Data brief on point defects in crystals that contain silicon: change in volume per atom, distance to the site's neighbours and maximum gap near the Fermi level

The table lists 8 point defects in crystals that contain silicon with their change in volume per atom, distance to the site's neighbours and maximum gap near the Fermi level. I calculated all values with PBEsol in VASP 6.6.1.

| crystal | crystal structure | defect | change in volume (%) | mean distance to neighbours (Å) | max. gap near the Fermi level (eV) |
|---|---|---|---|---|---|
| Si3GeO8 | R-3 | Al-doped, cell of 24 atoms | 1.66 | 1.92 | 3.1 |
| TiSiC2 | P6_3mc | Sc-doped, cell of 32 atoms | 1.32 | 2.13 | 0.7 |
| Si3N4 | I-43d | 6.25% C | 1.20 | 1.82 | 2.4 |
| Si | diamond | 1.85% Sb | 0.91 | 2.56 | 0.5 |
| Cu2HgSiS4 | Pmn2_1 | In-doped, cell of 32 atoms | 0.84 | 2.63 | 0.3 |
| Si2Ge3SnN8 | Imm2 | B-doped, cell of 28 atoms | 0.75 | 2.04 | 1.5 |
| Si4SnC5 | R3m | Al-doped, cell of 40 atoms | 0.66 | 1.99 | 0.8 |
| Si2N2O | Cmc2_1 | B-doped, cell of 30 atoms | −2.51 | 1.55 | 4.8 |

The largest maximum gap near the Fermi level in the table belongs to B-doped Si2N2O, at 4.8 eV, and the smallest to In-doped Cu2HgSiS4, at 0.3 eV. I see a tendency for a larger maximum gap near the Fermi level to go with a smaller distance to the site's neighbours. It is not without exceptions. Compare Al-doped Si3GeO8 with Si3N4 with 6.25% C: Al-doped Si3GeO8 has the larger maximum gap near the Fermi level (3.1 eV versus 2.4 eV), but a distance to the site's neighbours (1.92 Å) that is larger than that of Si3N4 with 6.25% C (1.82 Å). Mean maximum gap near the Fermi level: 2.9 eV for the 3 crystals that contain nitrogen, 1.1 eV for all others.